This table lists the volume per atom and net spin moment per atom outside the frozen 4f shells of 7 crystals that contain manganese, which I calculated with PBE in VASP 6.6.1.

| crystal | volume per atom (Å³) | net moment per atom, without frozen 4f (μB) |
|---|---|---|
| TmMn4C4 (P4_2/nmc) | 9.2 | 0.00 |
| TmMn4P2 (P4_2/mnm) | 12.7 | 0.00 |
| LaTbMn8C2 (Amm2) | 13.6 | 0.00 |
| Nd2Mn3Cu9P7 (Pm) | 14.5 | 0.21 |
| Tm2MnB4 (Ibam) | 14.8 | 0.39 |
| LaPrMn4Si4 (P4/mmm) | 16.9 | 0.72 |
| Sm4MnCd (F-43m) | 27.9 | 0.27 |

On the whole, a larger volume per atom goes with a larger net spin moment per atom outside the frozen 4f shells in this table. Compare Sm4MnCd with Tm2MnB4. With 27.9 Å³ against 14.8 Å³, Sm4MnCd has a larger volume per atom, yet its net spin moment per atom outside the frozen 4f shells of 0.27 μB is smaller than the 0.39 μB of Tm2MnB4. These results do not establish that all of the crystals can be produced. Some of them have so far only been described on paper.